Exercise: effective hole mass, effective electron mass and mean nearest-neighbour distance for a set of crystals of space group Pmmn

Here 7 crystals of space group Pmmn are set out with their effective hole mass, effective electron mass and mean nearest-neighbour distance. None of these figures is measured: each was computed with PBEsol in VASP.

```
crystal    hole mass (mₑ)  electron mass (mₑ)  mean nearest-neighbour distance (Å)
Na4SeS               1.47                0.25                                2.832
HfGeO4               1.56                0.27                                1.937
ZnPbS2               0.30                0.28                                2.554
SnPbCl2O             0.91                0.35                                2.485
Hf2SiSnO8            1.99                0.40                                1.913
SnPbOF2              1.98                0.47                                2.281
Mg2Hg2OF6            3.33                0.56                                2.041
```

The mean nearest-neighbour distance and the effective hole mass broadly move in opposite directions: the crystals with a larger mean nearest-neighbour distance are, for the most part, those with a smaller effective hole mass. Compare Na4SeS with ZnPbS2. The mean nearest-neighbour distance of Na4SeS is larger (2.832 Å against 2.554 Å), while its effective hole mass is larger (1.47 mₑ against 0.30 mₑ).

We cannot tell from such calculations whether every crystal here can be made, and some are known only on paper.